### Crystals of space group Imm2: minimum optical phonon frequency, Poisson's ratio and shear modulus

PET-OMat-S calculations in UPET give the minimum optical phonon frequency, Poisson's ratio and shear modulus of the 13 crystals of space group Imm2 listed here.

| crystal | min. optical phonon at Γ (cm⁻¹) | Poisson's ratio | shear modulus (GPa) |
|---|---|---|---|
| B3P2N | 303 | 0.138 | 183 |
| Si4GeSn | 77 | 0.236 | 45 |
| Al3SbAs2 | 75 | 0.254 | 36 |
| VWN2 | 253 | 0.258 | 210 |
| Al3AsPN | 101 | 0.259 | 54 |
| Ta5NbC3N3 | 134 | 0.264 | 160 |
| HfCrN2 | 92 | 0.265 | 129 |
| Ta2GeTe | 98 | 0.299 | 66 |
| TiTaAl8Co2 | 64 | 0.308 | 54 |
| CoPdPt | 113 | 0.316 | 74 |
| Li2GeSe3 | 51 | 0.330 | 11 |
| TiW3N2 | 101 | 0.331 | 110 |
| VNiAg | 146 | 0.351 | 49 |

VWN2 has the highest shear modulus, 210 GPa, and Li2GeSe3 the lowest, 11 GPa. Shear modulus and minimum optical phonon frequency tend to rise together, with a higher shear modulus mostly paired with a higher minimum optical phonon frequency. Exceptions exist. For HfCrN2, the shear modulus is 129 GPa and the minimum optical phonon frequency 92 cm⁻¹, for VNiAg they are 49 GPa and 146 cm⁻¹, so the shear modulus of HfCrN2 is higher while its minimum optical phonon frequency is lower. Averaged over the 6 crystals that contain nitrogen, the shear modulus is 141 GPa, against 48 GPa for the others.